This section turns to 6 crystals that contain selenium, whose degree of spin polarisation near the Fermi level and density of states near the Fermi level were computed with PBEsol as implemented in SIESTA and are listed in the table that follows. The crystal structures used in these calculations had previously been relaxed with r2SCAN. Whereas the other quantities were calculated, the mean atomic mass is obtained directly from the formula of each crystal.

```json
[
  {"crystal": "Ba2Fe2Se2Br2O", "structure": "I4/mmm", "degree of spin polarisation (%)": 77.50, "DOS within 0.2 eV of the Fermi level (states/eV per atom)": 0.532, "mean atomic mass (u)": 80.0},
  {"crystal": "Ba2Fe2Se2Cl2O", "structure": "I4/mmm", "degree of spin polarisation (%)": 99.55, "DOS within 0.2 eV of the Fermi level (states/eV per atom)": 0.399, "mean atomic mass (u)": 70.1},
  {"crystal": "Ba2Fe2Se2OF2", "structure": "I4/mmm", "degree of spin polarisation (%)": 96.53, "DOS within 0.2 eV of the Fermi level (states/eV per atom)": 0.337, "mean atomic mass (u)": 66.5},
  {"crystal": "La2MnAlSe6", "structure": "Fm-3m", "degree of spin polarisation (%)": 85.47, "DOS within 0.2 eV of the Fermi level (states/eV per atom)": 0.200, "mean atomic mass (u)": 83.4},
  {"crystal": "Ba2Fe2H2Se2O", "structure": "I4/mmm", "degree of spin polarisation (%)": 94.82, "DOS within 0.2 eV of the Fermi level (states/eV per atom)": 0.345, "mean atomic mass (u)": 62.5},
  {"crystal": "La2AlFeSe6", "structure": "Fm-3m", "degree of spin polarisation (%)": 36.26, "DOS within 0.2 eV of the Fermi level (states/eV per atom)": 0.739, "mean atomic mass (u)": 83.4}
]
```

- Of all the crystals listed, Ba2Fe2Se2Cl2O shows the highest degree of spin polarisation near the Fermi level (99.55 %), while the lowest degree of spin polarisation near the Fermi level belongs to La2AlFeSe6 (36.26 %).
- The degree of spin polarisation near the Fermi level and the mean atomic mass tend to run in opposite directions here: a higher degree of spin polarisation near the Fermi level usually goes together with a lower mean atomic mass.
- Ba2Fe2Se2Cl2O runs against this tendency: its degree of spin polarisation near the Fermi level of 99.55 % is higher than that of Ba2Fe2H2Se2O (94.82 %), yet its mean atomic mass, 70.1 u, is higher than the 62.5 u found for Ba2Fe2H2Se2O.